## Zinc vacancies: defect formation energy and outward shift of the neighbours

The table lists the defect formation energy and outward shift of the neighbours of 12 zinc vacancies, calculated with PET-OMat-S in UPET 0.3.1.

| crystal | crystal structure | defect | defect formation energy (eV) | mean outward shift of neighbours (Å) |
|---|---|---|---|---|
| MgZn4O5 | Imm2 | Zn vacancy (site 2 of 2), cell of 29 atoms | 5.4 | 0.215 |
| Ca2ZnN2 | I4/mmm | Zn vacancy, cell of 24 atoms | 3.6 | 0.208 |
| Mg3ZnO4 | Pm-3m | Zn vacancy, cell of 31 atoms | 3.7 | 0.145 |
| MgZnF4 | Cmmm | Zn vacancy, −2% biaxial strain in the (001) plane, cell of 23 atoms | 8.5 | 0.121 |
| Zn2GeO4 | I-42d | Zn vacancy, cell of 27 atoms | 6.2 | 0.093 |
| Zn3TeSeS | P3m1 | Zn vacancy (next to 3 S and 1 Se), cell of 35 atoms | 2.9 | 0.085 |
| Zn3Se2S | P6_3mc | Zn vacancy (next to 3 S and 1 Se), cell of 35 atoms | 3.3 | 0.025 |
| Zn5CdS6 | P3m1 | Zn vacancy (site 3 of 5), cell of 35 atoms | 3.8 | -0.022 |
| ZnSe | zinc blende | Zn vacancy, cell of 31 atoms | 1.8 | -0.089 |
| Zn4Te3S | P-43m | Zn vacancy, cell of 31 atoms | 2.0 | -0.123 |
| HgZnTe2 | P-4m2 | Zn vacancy, cell of 31 atoms | 1.7 | -0.164 |
| ZnSiAs2 | I2_12_12_1 | Zn vacancy, −1% biaxial strain in the (100) plane, cell of 31 atoms | 1.7 | -0.298 |

The tendency is clear but not strict: a larger outward shift of the neighbours usually means a higher defect formation energy. The Zn vacancy in Ca2ZnN2 and the Zn vacancy in Zn2GeO4 do not fit. The outward shift of the neighbours is larger for the Zn vacancy in Ca2ZnN2 (0.208 Å against 0.093 Å), while the defect formation energy of the Zn vacancy in Ca2ZnN2 is lower (3.6 eV against 6.2 eV).